### Maximum atomic spin moment and maximum gap near the Fermi level for a set of point defects in crystals that contain selenium

The entries in the table are the maximum atomic spin moment and maximum gap near the Fermi level of 7 point defects in crystals that contain selenium, computed with SCAN in VASP. The atomic positions and cell shapes had already been relaxed with r2SCAN before the present calculations.

```
crystal        crystal structure                                      defect  max. spin moment of an atom (μB)  max. gap near the Fermi level (eV)
Ba3SrH6Se12N2                P-6                   P-doped, cell of 24 atoms                               0.4                                 0.4
Tl3AsSe3                     R3m                   I-doped, cell of 28 atoms                               0.2                                 0.6
MoSe2                          –                                25% V, sheet                               0.8                                 0.7
Pb5Se2S3                    R-3m  Pb vacancy (site 2 of 3), cell of 29 atoms                               0.0                                 0.9
Mg2SeS                       R3m            H interstitial, cell of 33 atoms                               0.3                                 1.4
MgScSe2I                   I-4m2                  Zr-doped, cell of 25 atoms                               0.6                                 1.7
Mg4TeSe3                   P-43m                Mg vacancy, cell of 31 atoms                               0.3                                 2.1
```

The largest maximum gap near the Fermi level in the table belongs to the Mg vacancy in Mg4TeSe3 (2.1 eV), the smallest to P-doped Ba3SrH6Se12N2 (0.4 eV). For these crystals, the maximum atomic spin moment and the maximum gap near the Fermi level appear to be unrelated. The 3 crystals that contain magnesium have a mean maximum gap near the Fermi level of 1.7 eV, compared with 0.7 eV for the rest.